The values in this table are calculated lattice parameter b and lattice parameter a for 6 crystals of space group Cmme, obtained with PBEsol as implemented in CP2K.

| crystal | b (Å) | a (Å) |
|---|---|---|
| CuW | 4.201 | 3.20 |
| AlW | 4.416 | 3.19 |
| AgW | 4.453 | 3.14 |
| WMo | 4.459 | 3.15 |
| NbW | 4.534 | 3.20 |
| TaW | 4.586 | 3.20 |

The lattice parameter b and the lattice parameter a show no clear relation in this table.